Here are the mean nearest-neighbour distance and formation energy for 9 crystals of three elements. All values were calculated with HSE06, using the unnamed plane-wave code.

```
crystal,mean nearest-neighbour distance (Å),formation energy (eV/atom)
ZrTiO2 (P321),2.089,-2.6981
AlWO4 (C2/m),1.897,-2.5172
Mg6SeS5 (P-62m),2.587,-1.5299
Hf2TiN (Cmmm),2.169,-0.8343
Nb2GaC (R-3m),2.337,-0.5934
TiTaSi (P4/nmm),2.591,-0.5726
Ba7CaPb16 (Pm),3.269,-0.5248
MgScAg2 (Heusler),2.924,-0.2680
CoSnPb (Ima2),2.719,0.3742
```

The mean nearest-neighbour distance ranges from 1.897 Å for AlWO4 to 3.269 Å for Ba7CaPb16. There is a general tendency for the formation energy and the mean nearest-neighbour distance to rise together, though not in every case. Compare CoSnPb and Ba7CaPb16: the formation energy is higher for CoSnPb (0.3742 eV/atom, against -0.5248 eV/atom), but the mean nearest-neighbour distance is smaller (2.719 Å, against 3.269 Å).